## Computed degree of spin polarisation near the Fermi level, density of states near the Fermi level and net spin moment per atom across crystals that contain zinc

We report the degree of spin polarisation near the Fermi level, density of states near the Fermi level and net spin moment per atom of 8 crystals that contain zinc, calculated at the PBEsol level with PySCF 2.15.1. Mean atomic mass is derived from composition, not from the calculations.

```
crystal   structure  mean atomic mass (u)  degree of spin polarisation (%)  DOS within 0.2 eV of the Fermi level (states/eV per atom)  net moment per atom (μB)
EuZn2BiP       P3m1                   105                               38                                                      0.157                      1.40
EuZn2Sb2      P-3m1                   105                               39                                                      0.104                      1.40
EuZn2SbP       P3m1                    87                               50                                                      0.104                      1.40
ZnCo3C        Pm-3m                    51                               57                                                      0.739                      0.21
ZnFe3C        Pm-3m                    49                               73                                                      0.681                      0.83
VZn4N4        P-43m                    41                               73                                                      0.357                      0.10
EuZn2AsP       P3m1                    78                               88                                                      0.055                      1.40
TmZn      CsCl type                   117                               90                                                      5.584                      0.67
```

Among the 4 crystals that contain europium, the mean net spin moment per atom is 1.40 μB. For all others it is 0.45 μB. A higher density of states near the Fermi level mostly goes with a smaller net spin moment per atom, though not in every case. Compared with VZn4N4, TmZn has a higher density of states near the Fermi level (5.584 states/eV per atom versus 0.357 states/eV per atom) and yet a larger net spin moment per atom (0.67 μB versus 0.10 μB).